We start from a table of 8 crystals that contain hafnium. The columns give the band gap and effective electron mass, which were obtained from rSCAN calculations run in VASP 6.6.1. The atomic positions and cell shapes were taken from a relaxation with PBEsol. The mean atomic mass listed here follows from the formula and does not depend on the calculations.

```
crystal       structure  mean atomic mass (u)  band gap (eV)  electron mass (mₑ)
BaSrHf2O6         Fm-3m                 67.79            4.2                0.48
BaSrHf2O6        P4/mmm                 67.79            4.3                0.48
HfSnPb3O7          I4mm                 85.90            2.4                0.50
Zr2HfSnO8           P-1                 50.64            3.2                0.57
Zr2HfSiO8          Pmmm                 43.08            2.2                0.60
Sr2ZrHfO6          Pmm2                 54.09            4.1                0.60
HfNiSi     half-Heusler                 88.42            0.8                0.64
Zr2HfTiO8          P2/m                 44.73            2.2                1.45
```

As a rule, a larger effective electron mass tends to come with a smaller band gap in this table, though not in every case. A departure from this is found for Sr2ZrHfO6 and HfSnPb3O7. Although the effective electron mass of Sr2ZrHfO6 is larger (0.60 mₑ versus 0.50 mₑ), its band gap is larger (4.1 eV versus 2.4 eV). The mean effective electron mass is 0.80 mₑ for the 4 crystals that contain zirconium and 0.53 mₑ for those that do not.